### Net spin moment per atom and formation energy of crystals of space group R3 that contain oxygen

For 13 crystals of space group R3 that contain oxygen I have computed the net spin moment per atom and formation energy with PBE+U, using VASP. The results are collected in the table below. The mean atomic mass in the table is not a result of the calculations. It follows directly from the chemical formula.

```
crystal     net moment per atom (μB)  formation energy (eV/atom)  mean atomic mass (u)
MnCr2SbO6                      1.005                      -2.054                  37.7
Cr2FeSbO6                      0.913                      -1.943                  37.8
MnCrSb2O6                      0.700                      -1.844                  44.6
FeNi2TeO6                      0.415                      -1.402                  39.7
RbFeP3O9                       0.286                      -2.582                  27.0
CrFe3O6                        0.200                      -1.872                  31.6
Rb2CrGe3O9                     0.133                      -2.117                  39.0
SrCrI6O18                      0.077                      -1.163                  45.7
InNi2SbO6                      0.000                      -1.690                  45.0
LiYCo6O8                       0.000                      -1.610                  36.1
Al2GaCoO6                      0.000                      -2.577                  27.9
Zn2NiMoO6                      0.000                      -1.721                  38.1
Li2Ti3NiO8                     0.000                      -2.922                  24.6
```

Among the crystals that contain antimony, of which there are 4, the net spin moment per atom averages 0.654 μB, while among the rest it averages 0.123 μB. I can see no clear relation between net spin moment per atom and mean atomic mass in this table.